Below are 9 films with (11-20) faces with their electron affinity, ionisation energy and band gap. Each value was calculated in VASP 6.6.1 with HSE06. The structures used here come from an earlier relaxation with PBE.

```
crystal              crystal structure                    film  electron affinity (eV)  ionisation energy (eV)  band gap (eV)
CrCuS2(11-20)                      R3m                   7.0 Å                   4.868                     5.8            0.9
NaCrSe2(11-20)                       –  8 Å, Na at the surface                   3.999                     5.1            1.1
Zn2Si2BiAsP2(11-20)                  –  8 Å, Bi at the surface                   4.019                     4.2            0.2
GaInSb2(11-20)                     R3m                   4.5 Å                   3.614                     5.2            1.6
RhAgO2(11-20)                     R-3m                   9.3 Å                   4.095                     5.4            1.3
AlInSbAs(11-20)                    R3m                   8.8 Å                   3.784                     5.3            1.5
Cs2PdC2(11-20)                   P-3m1                  11.5 Å                   1.142                     2.8            1.6
SnC(11-20)                    wurtzite         7.2 Å, H-capped                   1.885                     5.3            3.4
MnCdS2(11-20)                      R3m                   6.1 Å                   3.603                     5.7            2.1
```

Among these crystals, the electron affinity of CrCuS2(11-20) is largest, at 4.868 eV. The electron affinity of Cs2PdC2(11-20) is smallest, at 1.142 eV. Crystals with a larger electron affinity mostly have a smaller band gap. There are exceptions. The trend does not hold for MnCdS2(11-20) and Cs2PdC2(11-20). Electron affinity: 3.603 eV for MnCdS2(11-20), 1.142 eV for Cs2PdC2(11-20). Band gap: 2.1 eV for MnCdS2(11-20), 1.6 eV for Cs2PdC2(11-20). So MnCdS2(11-20) has the larger electron affinity, but its band gap is larger.